## Calculated surface energy and electron affinity of films with (001) faces

The following table gives surface energy and electron affinity for 17 films with (001) faces. Each value is a calculated one. The method is r2SCAN, and the program is VASP 6.6.1.

| crystal | crystal structure | film | surface energy (J/m²) | electron affinity (eV) |
|---|---|---|---|---|
| GeO2(001) | rutile | 4.3 Å | 2.55 | 6.058 |
| NaMoF6(001) | Fm-3m | 8.3 Å | 0.01 | 5.579 |
| SnO2(001) | P4_2/mnm | 4.8 Å | 2.33 | 5.551 |
| VO2(001) | P4_2/mnm | 4.2 Å | 1.79 | 5.038 |
| RuSe2(001) | Pa-3 | 12.0 Å | 1.05 | 4.391 |
| Ag2Te(001) | P2_1/c | 15.2 Å | 0.42 | 4.276 |
| AgCl(001) | rock salt | 16.3 Å | 0.23 | 4.169 |
| CsI3(001) | Pnma | 10.1 Å | 0.09 | 4.000 |
| TiO2(001) | Pnma | 13.5 Å | 0.86 | 3.880 |
| PbTe(001) | rock salt | 12.9 Å | 0.19 | 3.354 |
| LiNbO3(001) | C2/c | 4.9 Å | 1.71 | 3.166 |
| SiO2(001) | C2/c | 3.4 Å | 0.99 | 3.129 |
| CaI2(001) | Pnnm | 11.4 Å | 0.30 | 2.247 |
| BaSe(001) | rock salt | 6.7 Å | 0.33 | 1.810 |
| ZrHfO4(001) | P-42_1m | 12.9 Å | 1.92 | 1.779 |
| BeO(001) | P4_2/mnm | 5.4 Å | 1.93 | 1.288 |
| NaCl(001) | rock salt | 8.4 Å | 0.20 | 1.095 |

There is no clear trend between the surface energy and the electron affinity among these crystals. The surface energy ranges from 0.01 J/m² for NaMoF6(001) to 2.55 J/m² for GeO2(001).